### Computed bulk modulus, shear modulus and volume per atom for crystals of space group P4/nmm

The table below holds the bulk modulus, shear modulus and volume per atom of 9 crystals of space group P4/nmm, obtained from PBE calculations performed in the unnamed plane-wave code.

\begin{tabular}{lrrr}
\hline
crystal & bulk modulus (GPa) & shear modulus (GPa) & volume per atom (Å³) \\
\hline
NbCr2WN2 & 299.7 & 134.4 & 11.0 \\
HfTiN2 & 252.1 & 160.3 & 10.8 \\
Nb2NiWMo4 & 226.6 & 84.8 & 15.8 \\
ScInN2 & 176.9 & 112.2 & 12.3 \\
ReMoO6 & 169.2 & 91.4 & 13.8 \\
YInN2 & 154.1 & 98.3 & 14.0 \\
WO3 & 140.4 & 86.8 & 14.3 \\
NbPO5 & 78.6 & 49.2 & 12.7 \\
NaLaSO & 57.4 & 25.6 & 20.2 \\
\hline
\end{tabular}

At the extremes of volume per atom lie NaLaSO, with 20.2 Å³, and HfTiN2, with 10.8 Å³. A larger volume per atom mostly goes with a lower shear modulus. The trend does not hold for YInN2 and NbPO5. Although the volume per atom of YInN2 is larger (14.0 Å³ versus 12.7 Å³), its shear modulus, 98.3 GPa, is higher than that of NbPO5, 49.2 GPa. Crystals that contain nitrogen, 4 in number, average 12.0 Å³ in volume per atom, while the rest average 15.4 Å³. The calculations leave open whether every crystal listed can be made. A number of them have not been realised outside computation.